The table below lists the distance to the site's neighbours, substitution energy and change in volume per atom of 10 point defects in crystals that contain tantalum, all of which I calculated with MACE-MPA-0 in MACE.

```
crystal    crystal structure                      defect  mean distance to neighbours (Å)  substitution energy (eV)  change in volume (%)
ScTaC2                  R-3m   O-doped, cell of 28 atoms                             2.33                    −3.761                 −0.25
TaMoN2                  P3m1  Nb-doped, cell of 32 atoms                             2.24                    −1.147                  0.46
Ta2C               CdI2 type   N-doped, cell of 27 atoms                             2.19                    −0.457                 −0.29
TaW3Si8               P4/mmm  Nb-doped, cell of 24 atoms                             2.67                    −0.403                  1.21
Ta3Nb2VC3               P3m1  Sc-doped, cell of 36 atoms                             2.25                     0.232                  0.43
TaNbP2                    C2  Mo-doped, cell of 36 atoms                             2.49                     0.583                 −0.63
TaCuS2                P6_3mc   V-doped, cell of 32 atoms                             2.44                     0.729                 −0.71
Ta2O5                   Cmmm  Cl-doped, cell of 28 atoms                             2.46                     2.740                  3.08
TaC                rock salt  Ga-doped, cell of 54 atoms                             2.24                     3.806                  0.06
TaNb3N4                P-6m2  Sn-doped, cell of 32 atoms                             2.30                     4.854                  1.07
```

I also checked whether the substitution energy depends on the change in volume per atom, but the values in the table show no clear link. At the top of the range for substitution energy is Sn-doped TaNb3N4 with 4.854 eV, and at the bottom is O-doped ScTaC2 with −3.761 eV. Here the defects carry no charge, and their energies assume that atoms are exchanged with the pure elements.